**Table of band gaps for a set of crystals with the wurtzite structure that contain sulfur**

For this screening we calculated the band gaps of 6 crystals with the wurtzite structure that contain sulfur using PBE as implemented in GPAW, and the results are collected in the table. The crystal structures were relaxed beforehand with PBEsol. The mean atomic mass listed for each crystal is fixed by its formula and is not an outcome of the calculations.

| crystal | mean atomic mass (u) | band gap (eV) |
|---|---|---|
| HgS | 116.33 | 0.000 |
| SnS | 75.38 | 0.741 |
| InS | 73.44 | 0.000 |
| CdS | 72.23 | 1.222 |
| ZnS | 48.72 | 2.292 |
| BeS | 20.54 | 4.797 |

Moving down a group changes the band gap in a steady downward way here: ZnS 2.292 eV, CdS 1.222 eV, HgS 0.000 eV. On the whole, the mean atomic mass and the band gap run against each other: where the mean atomic mass is higher, the band gap tends to be smaller. Compare SnS with InS: the mean atomic mass is higher for SnS (75.38 u against 73.44 u), while the band gap is larger (0.741 eV against 0.000 eV).

Band gaps calculated with PBE are usually smaller than measured ones.